This page collects the calculated net spin moment per atom, density of states near the Fermi level and mean nearest-neighbour distance of 7 crystals of space group P3m1, obtained with PBE in Quantum ESPRESSO.

| crystal | net moment per atom (μB) | DOS within 0.2 eV of the Fermi level (states/eV per atom) | mean nearest-neighbour distance (Å) |
|---|---|---|---|
| CoCuAu | 0.000 | 0.9 | 2.588 |
| CoRu | 0.639 | 1.1 | 2.529 |
| FeCoPt | 1.608 | 1.2 | 2.512 |
| Co2NiRh | 1.201 | 1.1 | 2.493 |
| CoNiGe | 0.159 | 0.8 | 2.386 |
| TiV4CN4 | 0.076 | 0.5 | 2.070 |
| TaCrN2 | 0.343 | 0.5 | 1.929 |

On the whole, the density of states near the Fermi level is higher where the net spin moment per atom is larger. Compare TaCrN2 and CoCuAu: the net spin moment per atom of TaCrN2 is larger (0.343 μB against 0.000 μB), but its density of states near the Fermi level is lower (0.5 states/eV per atom against 0.9 states/eV per atom). At 1.608 μB, the net spin moment per atom of FeCoPt is the largest in the table. At 0.000 μB, that of CoCuAu is the smallest.